**Table of effective hole mass, mean nearest-neighbour distance and formation energy for crystals that contain hafnium**

The workflow computed effective hole mass, mean nearest-neighbour distance and formation energy for 11 crystals that contain hafnium. It used PBEsol as the method and ABINIT 10.8.3 as the program. The results are collected in the following table.

| crystal | structure | hole mass (mₑ) | mean nearest-neighbour distance (Å) | formation energy (eV/atom) |
|---|---|---|---|---|
| HfSi2GeO8 | I-4m2 | 1.99 | 1.695 | -2.57 |
| HfSiGe2O8 | Immm | 1.57 | 1.850 | -2.37 |
| ZrHfTi2O8 | I-4 | 1.67 | 1.890 | -3.35 |
| HfZn2GeO6 | R3 | 3.60 | 1.932 | -2.15 |
| Y2HfTiO7 | Cm | 1.52 | 1.937 | -3.48 |
| ZrHfTiPb3O9 | P3m1 | 0.67 | 2.075 | -2.50 |
| Hf2TiPb3O9 | P3m1 | 0.66 | 2.076 | -2.53 |
| HfSnPb2O6 | I4mm | 0.65 | 2.141 | -2.02 |
| HfNiSi | half-Heusler | 0.70 | 2.480 | -0.85 |
| HfNiGe | half-Heusler | 0.52 | 2.508 | -0.80 |
| HfPtGe | half-Heusler | 0.32 | 2.644 | -1.01 |

The effective hole mass ranges from 0.32 mₑ for HfPtGe to 3.60 mₑ for HfZn2GeO6. In this table, a larger mean nearest-neighbour distance tends to go with a smaller effective hole mass. The tendency has exceptions.

Compare HfZn2GeO6 with HfSiGe2O8. The mean nearest-neighbour distance is 1.932 Å for HfZn2GeO6 and 1.850 Å for HfSiGe2O8, so it is larger for HfZn2GeO6. The effective hole mass is 3.60 mₑ for HfZn2GeO6 and 1.57 mₑ for HfSiGe2O8, which is larger for HfZn2GeO6. Compare HfZn2GeO6 with Y2HfTiO7. Their mean nearest-neighbour distance values, 1.932 Å and 1.937 Å, are nearly the same. Their effective hole mass values, 3.60 mₑ and 1.52 mₑ, are clearly different.